The table lists mean nearest-neighbour distance, lattice parameter c and band gap for 7 crystals of space group C2. All values were calculated with optB88-vdW in CP2K.

\begin{tabular}{lrrr}
\hline
crystal & mean nearest-neighbour distance (Å) & c (Å) & band gap (eV) \\
\hline
SeS5 & 2.1428 & 7.539 & 1.445 \\
Al2Ag2SeS3 & 2.3648 & 5.912 & 1.673 \\
Al2Au2SeS3 & 2.3316 & 5.774 & 1.425 \\
Si2SnO6 & 1.6677 & 5.649 & 3.305 \\
Ti2Ta3NbC6 & 2.1943 & 5.434 & 0.000 \\
Al2Cu2SeS3 & 2.3057 & 5.428 & 1.393 \\
ZrTaSi2Ge2 & 2.6616 & 5.155 & 0.000 \\
\hline
\end{tabular}

Only one element changes in the series Al2Cu2SeS3 1.393 eV, Al2Ag2SeS3 1.673 eV, Al2Au2SeS3 1.425 eV. The band gap does not move in one direction down the group. As a rule, where the band gap is larger, the lattice parameter c is larger too. The tendency does not always hold. For Si2SnO6, the band gap is larger than for SeS5 (3.305 eV against 1.445 eV), and still its lattice parameter c is smaller (5.649 Å against 7.539 Å). Similar band gap does not mean similar lattice parameter c. For SeS5 and Al2Au2SeS3, the band gap is 1.445 eV and 1.425 eV, the lattice parameter c 7.539 Å and 5.774 Å.